### Calculated mean nearest-neighbour distance, elastic constant C33, Poisson's ratio and bulk modulus of crystals that contain niobium

Calculations with MACE-MPA-0 in MACE 0.3.16 gave the mean nearest-neighbour distance, elastic constant C33, Poisson's ratio and bulk modulus of 11 crystals that contain niobium. The table below shows the results.

\begin{tabular}{lrrrr}
\hline
crystal & mean nearest-neighbour distance (Å) & C33 (GPa) & Poisson's ratio & bulk modulus (GPa) \\
\hline
TaNbMo6 (P4/mmm) & 2.767 & 517.6 & 0.34 & 291.0 \\
NbMo3 (R-3m) & 2.760 & 376.4 & 0.34 & 287.9 \\
NbPt2 (I4/mmm) & 2.775 & 464.9 & 0.41 & 244.4 \\
Ta2NbCo9 (R3m) & 2.503 & 385.2 & 0.31 & 236.6 \\
NbVN (P3m1) & 2.062 & 390.2 & 0.41 & 233.8 \\
NbO2 (I4\_1/a) & 1.983 & 327.2 & 0.35 & 210.0 \\
Nb2BAs (P6\_3/mmc) & 2.386 & 318.8 & 0.28 & 203.0 \\
Ta2NbSiC2 (P-3m1) & 2.285 & 222.7 & 0.34 & 179.4 \\
NbAu (P4/nmm) & 2.870 & 137.9 & 0.38 & 140.0 \\
Na2TaNbO6 (R-3) & 2.086 & 236.2 & 0.33 & 133.6 \\
TiNbPb2O6 (P4mm) & 2.053 & 36.9 & 0.30 & 57.7 \\
\hline
\end{tabular}

The table shows a tendency. The higher the bulk modulus, the higher the elastic constant C33, in most cases. Compare NbMo3 and NbVN. The bulk modulus is 287.9 GPa for NbMo3 and 233.8 GPa for NbVN. The elastic constant C33 is 376.4 GPa for NbMo3 and 390.2 GPa for NbVN. So NbMo3 has the higher bulk modulus but the lower elastic constant C33. Averaged over the 3 crystals that contain oxygen, the bulk modulus is 133.8 GPa. Averaged over the others, it is 227.0 GPa. TaNbMo6 has the highest bulk modulus in the table (291.0 GPa). The lowest belongs to TiNbPb2O6 (57.7 GPa).